The density of states near the Fermi level, volume per atom and density given here for 8 crystals that contain titanium are computed values. They come from PBE calculations carried out with VASP.

| crystal | DOS within 0.2 eV of the Fermi level (states/eV per atom) | volume per atom (Å³) | density (g/cm³) |
|---|---|---|---|
| Ti2VSi5Ge (I4mm) | 0.68 | 14.16 | 4.687 |
| LaTiSi2 (Pmn2_1) | 0.70 | 19.85 | 5.082 |
| SrZrTi2O6 (P4/mmm) | 0.52 | 11.81 | 5.212 |
| Ti2NbN3 (Immm) | 0.44 | 10.01 | 6.378 |
| Ti3Bi (P6_3/mmc) | 1.58 | 18.76 | 7.802 |
| TiNbPb2O6 (Pmm2) | 0.26 | 13.14 | 8.227 |
| HfTi2NbN4 (Pmm2) | 0.40 | 10.47 | 8.385 |
| TiCu2Ir (F-43m) | 0.67 | 13.78 | 11.062 |

The density of states near the Fermi level of Ti3Bi is the highest in this set, at 1.58 states/eV per atom. At the other end, TiNbPb2O6 has a density of states near the Fermi level of 0.26 states/eV per atom. Sorting by volume per atom roughly sorts the crystals by density of states near the Fermi level as well. Where the volume per atom is larger, the density of states near the Fermi level is usually higher. An example against the trend is TiNbPb2O6. Its volume per atom of 13.14 Å³ exceeds the 10.01 Å³ of Ti2NbN3. Its density of states near the Fermi level of 0.26 states/eV per atom is nonetheless lower than that of Ti2NbN3, which is 0.44 states/eV per atom.